Here you will find 9 crystals of space group P6_3/mmc with their volume per atom, formation energy and density, each value calculated using PBEsol as implemented in VASP 6.6.1.

| crystal | volume per atom (Å³) | formation energy (eV/atom) | density (g/cm³) |
|---|---|---|---|
| Ru3Ge | 13.6 | 0.11 | 11.5 |
| MnCoSn | 14.0 | 0.00 | 9.2 |
| TiPdN2 | 10.2 | -0.33 | 7.4 |
| CdCuP | 16.6 | 0.03 | 6.9 |
| MnSb | 24.7 | 0.37 | 5.9 |
| MgCuSb | 20.0 | -0.12 | 5.8 |
| CuBr | 20.9 | -0.29 | 5.7 |
| KSmO2 | 19.6 | -2.34 | 4.7 |
| RbCdBr3 | 32.7 | -1.35 | 4.4 |

- Of all entries, Ru3Ge has the highest density (11.5 g/cm³) and RbCdBr3 has the lowest density (4.4 g/cm³).
- Crystals with a higher density tend to have a smaller volume per atom, though the trend has exceptions.
- The trend does not hold for MnSb compared with KSmO2. Although MnSb has the higher density, 5.9 g/cm³ against 4.7 g/cm³, its volume per atom of 24.7 Å³ is larger than the 19.6 Å³ of KSmO2.
- Why is MnSb denser than KSmO2 despite its larger volume per atom? Its atoms weigh more on average, 88.35 u compared with 55.36 u, and density is just mean atomic mass over volume per atom.